This table contains calculated change in volume per atom and distance to the site's neighbours for 11 point defects in crystals that contain tin. Method: r2SCAN. Program: VASP 6.6.1.

```
crystal    crystal structure                      defect  change in volume (%)  mean distance to neighbours (Å)
Cu3Sn4O12               Im-3                    12.5% Ge                 -2.14                             1.93
TiSn3SeS7                 Cm  In-doped, cell of 24 atoms                 -0.08                             2.63
TiSnO3                  P4mm  Bi-doped, cell of 30 atoms                  0.12                             2.37
RuSn2                 I4/mcm  Ir-doped, cell of 24 atoms                  0.14                             2.82
AgSnSe2                 R-3m                      25% Ti                 -1.81                             2.66
Si2GeSn                  R3m   B-doped, cell of 28 atoms                 -3.02                             2.23
MgCdSn2O6                 R3                      25% Al                 -4.09                             1.95
Si3Ge5Sn2                R3m  As-doped, cell of 30 atoms                  0.84                             2.57
Si3Ge8Sn5                 Pm                     12.5% P                 -0.65                             2.52
Si3Sn                  P-4m2                      25% Bi                  1.13                             2.67
NiCuPdSn                Pmmm                      25% Ag                  1.35                             2.75
```

The change in volume per atom is largest for NiCuPdSn with 25% Ag (1.35 %) and smallest for MgCdSn2O6 with 25% Al (-4.09 %). A larger distance to the site's neighbours mostly goes with a larger change in volume per atom in this set.

Against the trend, AgSnSe2 with 25% Ti, although its distance to the site's neighbours (2.66 Å) is larger than that of Bi-doped TiSnO3 (2.37 Å), has a change in volume per atom of -1.81 %, which is smaller than the 0.12 % of Bi-doped TiSnO3. Splitting the table into the 3 crystals that contain oxygen and the rest gives a mean change in volume per atom of -2.04 % for the first group and -0.26 % for the second.